Point defects in crystals that contain lanthanum: calculated distance to the site's neighbours, substitution energy and change in volume per atom

Calculations with PBEsol, run in the unnamed code, gave the distance to the site's neighbours, substitution energy and change in volume per atom of 16 point defects in crystals that contain lanthanum, which are listed in the table.

| crystal | crystal structure | defect | mean distance to neighbours (Å) | substitution energy (eV) | change in volume (%) |
|---|---|---|---|---|---|
| Ba3LaAs2 | Immm | Ag-doped, cell of 30 atoms | 3.4880 | 2.9 | 1.220 |
| LaAlNi4 | P-6m2 | Sn-doped, cell of 36 atoms | 2.5162 | 0.6 | 1.572 |
| LaSbO4 | Pbcn | Ta-doped, cell of 48 atoms | 2.0014 | −5.2 | −0.239 |
| LaInPd2 | P6_3/mmc | Sr-doped, cell of 32 atoms | 3.1374 | 0.7 | 0.287 |
| La2SeS | P4/mmm | Cl-doped, cell of 32 atoms | 3.0514 | 0.9 | 0.030 |
| LaHg | P4/mmm | Ga-doped, +3% biaxial strain in the (001) plane, cell of 32 atoms | 3.5288 | 0.0 | −0.453 |
| La3Ag4Sn4 | Immm | Y-doped, cell of 33 atoms | 3.2228 | 0.3 | −0.847 |
| La5Sn3O | I4/mcm | F-doped, cell of 36 atoms | 2.4713 | 0.5 | −0.323 |
| La2MgHfO6 | P2_1/c | N-doped, cell of 40 atoms | 2.1340 | 5.5 | 0.388 |
| LaBi2 | Cmce | Y-doped, cell of 24 atoms | 3.3527 | 0.4 | −0.971 |
| La2O3 | Ia-3 | Lu-doped, cell of 40 atoms | 2.2734 | 0.0 | −1.572 |
| LaFeSi | P4/nmm | Zn-doped, cell of 24 atoms | 2.4471 | 0.7 | 0.720 |
| LaMgGa | P-62m | Li-doped, cell of 27 atoms | 3.2273 | 0.2 | −0.639 |
| LaYCuAuO4 | P-6m2 | Ag-doped, cell of 48 atoms | 1.9880 | 0.6 | 0.593 |
| LaAuPb | P6_3mc | Y-doped, cell of 24 atoms | 3.4527 | 0.2 | −0.999 |
| La | hcp | Y-doped, +0.8% biaxial strain in the (0001) plane, cell of 36 atoms | 3.6644 | 0.1 | −0.135 |

Crystals with a higher substitution energy mostly had a larger change in volume per atom as well. The tendency did not hold for Y-doped LaBi2 and Ta-doped LaSbO4. Although the substitution energy of Y-doped LaBi2 was higher (0.4 eV, compared with −5.2 eV), its change in volume per atom came out smaller (−0.971 %, compared with −0.239 %). N-doped La2MgHfO6 and Sn-doped LaAlNi4 were a further exception: N-doped La2MgHfO6 had the higher substitution energy of the two (5.5 eV against 0.6 eV), yet its change in volume per atom was smaller than that of Sn-doped LaAlNi4 (0.388 % against 1.572 %). Of the crystals in the table, N-doped La2MgHfO6 had the highest substitution energy, at 5.5 eV, and Ta-doped LaSbO4 the lowest substitution energy, at −5.2 eV.

The defects were neutral, and their energies referred to atoms exchanged with the pure elements.